# Shear modulus, elastic constant C12, elastic constant C11 and elastic constant C13 for a set of crystals that contain lithium

Using PET-OMat-S in UPET, we obtained the shear modulus, elastic constant C12, elastic constant C11 and elastic constant C13 of 8 crystals that contain lithium. The table shows them.

```
crystal,shear modulus (GPa),C12 (GPa),C11 (GPa),C13 (GPa)
Li2WSnO6 (R3),88.3,52.5,234,89
Li2HfMoO6 (R3),72.7,45.6,199,78
LiHf2FeO6 (R3),66.9,113.0,256,71
Li2Al4NiPt (R-3m),62.8,69.7,220,45
NaLi2LaP2 (P-3m1),41.1,26.1,116,24
LiScCoH5 (P4/nmm),35.0,49.1,112,22
Li3NbO4 (I-42m),33.7,44.9,87,46
Li5Zr2 (R-3m),12.5,17.6,48,13
```

Li2WSnO6 has the highest shear modulus, 88.3 GPa. Li5Zr2 has the lowest shear modulus, 12.5 GPa. Crystals with a higher elastic constant C11 tend to have a higher shear modulus. LiHf2FeO6 and Li2WSnO6 go against this trend. The elastic constant C11 of LiHf2FeO6 is higher (256 GPa against 234 GPa). Yet its shear modulus is lower: 66.9 GPa against 88.3 GPa.